Volumes per atom of crystals of space group P4/mmm that contain sulfur

I calculated the volumes per atom of 14 crystals of space group P4/mmm that contain sulfur with LDA, using SIESTA, and the values are collected in the table below. The column with the mean atomic mass is taken from the formula, not from the calculations.

| crystal | mean atomic mass (u) | volume per atom (Å³) |
|---|---|---|
| Sn4Te2SeS | 105.1 | 28.191 |
| Sn2TeS | 99.3 | 27.479 |
| GePb3S4 | 102.8 | 24.067 |
| Cd4Te2SeS | 102.0 | 23.747 |
| MgZn3Sb2S | 70.9 | 22.954 |
| Sr2SO | 55.8 | 21.750 |
| Ge2SnS3 | 60.0 | 20.608 |
| Ge2SeS | 64.1 | 20.546 |
| CaCuS2 | 41.9 | 18.718 |
| BaAlS2F | 49.5 | 18.335 |
| WSO2 | 62.0 | 16.537 |
| AlCdS2F | 44.5 | 15.693 |
| Sc2SN | 34.0 | 13.805 |
| Li4SO | 12.6 | 11.101 |

Of all the crystals here, Sn4Te2SeS has the largest volume per atom, 28.191 Å³, and Li4SO the smallest volume per atom, 11.101 Å³. As far as I can see, volume per atom and mean atomic mass tend to rise together here.

Compare Sr2SO with Ge2SeS. The volume per atom of Sr2SO is 21.750 Å³, that of Ge2SeS 20.546 Å³, but the mean atomic mass of Sr2SO, 55.8 u, is lower than that of Ge2SeS, 64.1 u. I see this again for CaCuS2 against WSO2. The values of 18.718 Å³ and 16.537 Å³ make CaCuS2 the one with the larger volume per atom, whereas its mean atomic mass, at 41.9 u, is lower than the value for WSO2, 62.0 u. I averaged the volume per atom separately: 26.472 Å³ for the 3 crystals that contain tellurium, and 18.556 Å³ for the rest.